# Change in volume per atom, maximum gap near the Fermi level and distance to the site's neighbours of point defects in crystals that contain oxygen

For 9 point defects in crystals that contain oxygen, the change in volume per atom, maximum gap near the Fermi level and distance to the site's neighbours listed here come from calculations with PBEsol, carried out in the unnamed code.

```
crystal     crystal structure                      defect  change in volume (%)  max. gap near the Fermi level (eV)  mean distance to neighbours (Å)
CaCO3                    R-3c   N-doped, cell of 40 atoms                   0.6                                3.65                             1.31
K2CO3                    C2/c                     8.33% B                   0.4                                3.84                             1.37
ZnCdSn2O6                  R3  Sb-doped, cell of 40 atoms                   1.0                                1.06                             2.04
Mg2Al3GaO8               R-3m  Ge-doped, cell of 28 atoms                   2.9                                2.99                             2.05
ScSbO4                    I-4                     6.25% F                   1.1                                1.75                             2.16
AlAgO2                 Pna2_1  Pb-doped, cell of 32 atoms                   4.3                                1.12                             2.16
Ba3ZnN2O               P4/mmm  Se-doped, cell of 28 atoms                   4.6                                0.33                             2.21
SiO2                     Ibam                    4.17% Se                   6.0                                4.00                             2.22
Ta2O5                    Cmmm                       5% Se                   1.4                                1.52                             2.66
```

The distance to the site's neighbours and the maximum gap near the Fermi level show no clear connection in this table. With a distance to the site's neighbours of 2.21 Å for Se-doped Ba3ZnN2O and 2.22 Å for SiO2 with 4.17% Se, the two crystals are nearly matched, but their maximum gap near the Fermi level is not, at 0.33 eV and 4.00 eV. The largest maximum gap near the Fermi level in the table belongs to SiO2 with 4.17% Se, at 4.00 eV, while Se-doped Ba3ZnN2O sits at the other end with 0.33 eV.